### Calculated lattice parameter c and volume per atom of crystals of space group C2/c that contain indium

For 7 crystals of space group C2/c that contain indium we collect here the lattice parameter c and volume per atom, obtained from calculations with SevenNet-0 in SevenNet.

| crystal | c (Å) | volume per atom (Å³) |
|---|---|---|
| Sr2InPd2 | 8.34 | 26.43 |
| Ca2InPd2 | 8.30 | 23.62 |
| InAuO3 | 6.79 | 14.22 |
| ScInSi2O7 | 6.64 | 12.13 |
| Hf4Ta2In5 | 5.86 | 21.96 |
| Sc2InN3 | 5.61 | 11.95 |
| Sc3InN4 | 5.58 | 11.78 |

The lattice parameter c spans a range from 5.58 Å for Sc3InN4 to 8.34 Å for Sr2InPd2. Crystals with a larger volume per atom mostly show a larger lattice parameter c too, even if a few do not follow this pattern. Compare Hf4Ta2In5 with InAuO3. Although Hf4Ta2In5 has the larger volume per atom (21.96 Å³ versus 14.22 Å³), its lattice parameter c of 5.86 Å is smaller than that of InAuO3, which is 6.79 Å.